# Density, mean nearest-neighbour distance and density of states near the Fermi level computed for crystals that contain nickel

Table 1 gives calculated values of density, mean nearest-neighbour distance and density of states near the Fermi level for 8 crystals that contain nickel. The calculations used optB86b-vdW and were run in VASP.

| crystal | density (g/cm³) | mean nearest-neighbour distance (Å) | DOS within 0.2 eV of the Fermi level (states/eV per atom) |
|---|---|---|---|
| Ti2Ni (antifluorite) | 5.26 | 2.5110 | 1.82 |
| Y2MgCdNi (Cmmm) | 5.42 | 2.8302 | 0.84 |
| InNiAgPd (P3m1) | 9.96 | 2.6651 | 0.60 |
| NiTe (R3m) | 8.10 | 2.5357 | 0.58 |
| NiSe (R3m) | 7.21 | 2.3708 | 0.55 |
| NiS (R3m) | 5.53 | 2.2367 | 0.51 |
| Co2Ni2Si3Ge (Pm) | 6.67 | 2.2825 | 0.38 |
| CoNi2Si6 (Immm) | 4.89 | 2.3193 | 0.16 |

Crystals with a larger mean nearest-neighbour distance tend to have a higher density of states near the Fermi level. One exception concerns InNiAgPd and Ti2Ni. Of the two, InNiAgPd has the larger mean nearest-neighbour distance, at 2.6651 Å compared with 2.5110 Å. Its density of states near the Fermi level of 0.60 states/eV per atom is nevertheless lower than the 1.82 states/eV per atom found for Ti2Ni. The series NiS 0.51 states/eV per atom, NiSe 0.55 states/eV per atom, NiTe 0.58 states/eV per atom differs only in one element, taken from successive rows of one group. Along it, the density of states near the Fermi level increases at each step. The density of states near the Fermi level ranges from 0.16 states/eV per atom for CoNi2Si6 to 1.82 states/eV per atom for Ti2Ni.

Whether every crystal listed here can be synthesised is not settled by such calculations. Some are known only from theory.